Crystals that contain fluorine: calculated Young's modulus and Poisson's ratio

Below are the Young's modulus and Poisson's ratio for 10 crystals that contain fluorine. All values come from PBEsol calculations that I ran in Quantum ESPRESSO.

| crystal | structure | Young's modulus (GPa) | Poisson's ratio |
|---|---|---|---|
| SrCaF4 | P4/mmm | 96.01 | 0.2979 |
| NaScF4 | R-3m | 86.06 | 0.2814 |
| LiZnF3 | cubic perovskite | 74.99 | 0.3504 |
| Na2YSe2F | Cmmm | 63.45 | 0.2782 |
| HgPb3F8 | Pm-3m | 60.04 | 0.3786 |
| KLiF2 | P4/mmm | 59.63 | 0.2661 |
| K3SeF | Pm-3m | 39.40 | 0.2400 |
| LiGaF4 | P-43m | 32.31 | 0.3792 |
| Cs2HF | P4/mmm | 23.59 | 0.2659 |
| NaAsF6 | Fm-3m | 22.22 | 0.3231 |

SrCaF4 has the highest Young's modulus in the table, at 96.01 GPa, and NaAsF6 the lowest Young's modulus, at 22.22 GPa. Poisson's ratio and Young's modulus do not appear to be related in any obvious way here. With values of 0.2661 and 0.2659, KLiF2 and Cs2HF are almost equal in Poisson's ratio, yet their Young's modulus differs clearly: 59.63 GPa against 23.59 GPa.